# Computed shortest interatomic distance and minimum direct gap for crystals of two elements

For 12 crystals of two elements, the shortest interatomic distance and minimum direct gap come from calculations with PBE+D3(BJ) in the unnamed code. The table collects them. The mean atomic mass comes from the formula, not from the calculations.

| crystal | structure | shortest distance (Å) | minimum direct gap (eV) | mean atomic mass (u) |
|---|---|---|---|---|
| SnS2 | CdI2 type | 2.58 | 1.70 | 60.9 |
| GeSe | GeS type | 2.58 | 0.93 | 75.8 |
| GaS | P6_3/mmc | 2.34 | 1.65 | 50.9 |
| SnS | Cmcm | 2.60 | 0.61 | 75.4 |
| HgI2 | 2H-MoS2 type | 3.07 | 0.45 | 151.5 |
| HfS3 | P2_1/m | 2.10 | 1.15 | 68.7 |
| AgI | rock salt | 3.02 | 2.52 | 117.4 |
| GaSe | P6_3/mmc | 2.44 | 0.87 | 74.3 |
| WS2 | P6_3/mmc | 2.41 | 1.83 | 82.7 |
| CrI3 | BiI3 type | 2.71 | 1.17 | 108.2 |
| ZnF2 | CdCl2 type | 2.07 | 4.04 | 34.5 |
| CdI2 | CdI2 type | 3.00 | 2.57 | 122.1 |

The largest shortest interatomic distance belongs to HgI2, at 3.07 Å. The smallest belongs to ZnF2, at 2.07 Å. The shortest interatomic distance and the mean atomic mass tend to rise together. A larger shortest interatomic distance usually comes with a higher mean atomic mass. Compare SnS2 with WS2. The shortest interatomic distance is 2.58 Å for SnS2 and 2.41 Å for WS2. The mean atomic mass is 60.9 u for SnS2 and 82.7 u for WS2, so it is lower for the crystal with the larger shortest interatomic distance. The 4 crystals that contain iodine have a mean shortest interatomic distance of 2.95 Å. The others have a mean of 2.39 Å.